## Calculated minimum direct gaps of crystals of three elements

For 19 crystals of three elements, the minimum direct gaps given below were calculated at the HSEsol level using the unnamed code. The structures used here are those obtained from an earlier relaxation with PBEsol. The mean atomic mass is not a calculated result but follows directly from the chemical formula.

| crystal | structure | mean atomic mass (u) | minimum direct gap (eV) |
|---|---|---|---|
| InB2N3 | P3m1 | 29.7 | 0.631 |
| GeSe4C | C2/m | 66.8 | 1.037 |
| ZrSiC2 | P6_3mc | 35.8 | 1.222 |
| Ge3Sn3N8 | Imm2 | 49.0 | 1.647 |
| Al2In3N5 | Imm2 | 46.8 | 1.786 |
| TiWO5 | I4mm | 44.5 | 1.961 |
| CdZnS2 | P-4m2 | 60.5 | 2.466 |
| InCuO2 | R-3m | 52.6 | 2.558 |
| AlCuSe2 | R-3m | 62.1 | 2.672 |
| KLiO | I4/mmm | 20.7 | 2.812 |
| GaInO3 | Cm | 46.5 | 2.857 |
| Li2AuCl3 | P-3m1 | 52.9 | 3.267 |
| PbZrO3 | cubic perovskite | 69.3 | 3.389 |
| ScInN2 | R-3m | 46.9 | 3.745 |
| LiCoO2 | R-3m | 24.5 | 4.195 |
| NbAlO4 | Pnc2 | 30.6 | 4.863 |
| BaZrO3 | cubic perovskite | 55.3 | 4.922 |
| ZrHfO4 | R-3m | 55.6 | 5.223 |
| LiAlO2 | R-3m | 16.5 | 8.363 |

Comparing minimum direct gap with mean atomic mass across the table reveals no clear trend.